**Crystals of three elements compared by density of states near the Fermi level, mean nearest-neighbour distance and density**

Calculations with PBEsol in the unnamed plane-wave code supplied the density of states near the Fermi level, mean nearest-neighbour distance and density shown for the 8 crystals of three elements in this table.

```
crystal   structure  DOS within 0.2 eV of the Fermi level (states/eV per atom)  mean nearest-neighbour distance (Å)  density (g/cm³)
In4Te3O3         Cm                                                      0.030                                2.342             6.49
ThPt2Si2     P4/nmm                                                      0.330                                2.593            12.80
NaTiS2         R-3m                                                      0.594                                2.539             3.20
Ti2TaGe6       C222                                                      0.337                                2.645             8.45
TaWC2          Imm2                                                      0.570                                2.191            14.98
Ti2MoSi6       C222                                                      0.291                                2.532             4.90
InCu6Sn       Fm-3m                                                      0.283                                2.685             9.32
SiSn2Pb         R3m                                                      0.126                                2.677             6.07
```

Across these crystals, knowing the density of states near the Fermi level says little about the mean nearest-neighbour distance. The highest density of states near the Fermi level in the set belongs to NaTiS2 (0.594 states/eV per atom), and the lowest belongs to In4Te3O3 (0.030 states/eV per atom).